This table covers 14 crystals that contain selenium. It gives their effective electron mass and minimum direct gap, calculated with PW91. The program was FLEUR. The crystal structures were relaxed beforehand with a different method, PBEsol. The mass column needs no calculation. The formula fixes it.

| crystal | structure | electron mass (mₑ) | mean atomic mass (u) | minimum direct gap (eV) |
|---|---|---|---|---|
| Bi2SeO2 | I4/mmm | 0.167 | 106 | 1.51 |
| Mg3ZnSeS3 | Pmm2 | 0.226 | 39 | 2.65 |
| CdSe | zinc blende | 0.056 | 96 | 0.56 |
| ZnPbTeSe | P3m1 | 0.308 | 120 | 1.47 |
| BeSe | zinc blende | 0.349 | 44 | 4.40 |
| NaScSe2 | R-3m | 0.646 | 56 | 1.92 |
| Bi2SeCl2O | P-4m2 | 0.288 | 97 | 1.47 |
| NaBiSe2 | R-3m | 0.170 | 97 | 1.29 |
| CdPbSe2 | R-3m | 0.195 | 119 | 0.75 |
| Zn2TeSe | P3m1 | 0.094 | 84 | 0.54 |
| NaInSe2 | R-3m | 0.342 | 74 | 1.29 |
| MgZnSe2 | R3m | 0.132 | 62 | 1.65 |
| NaYSe2 | R-3m | 0.501 | 67 | 2.75 |
| Ba3SeO2 | I4/mmm | 0.426 | 87 | 1.83 |

As a rule, the minimum direct gap is larger where the effective electron mass is larger. The rule is not strict. An exception: NaInSe2 has a larger effective electron mass than MgZnSe2 (0.342 mₑ against 0.132 mₑ). Its minimum direct gap is smaller all the same (1.29 eV against 1.65 eV). The effective electron mass ranges from 0.056 mₑ for CdSe to 0.646 mₑ for NaScSe2. Split the table. The 4 crystals that contain sodium average 0.415 mₑ in effective electron mass. The others average 0.224 mₑ.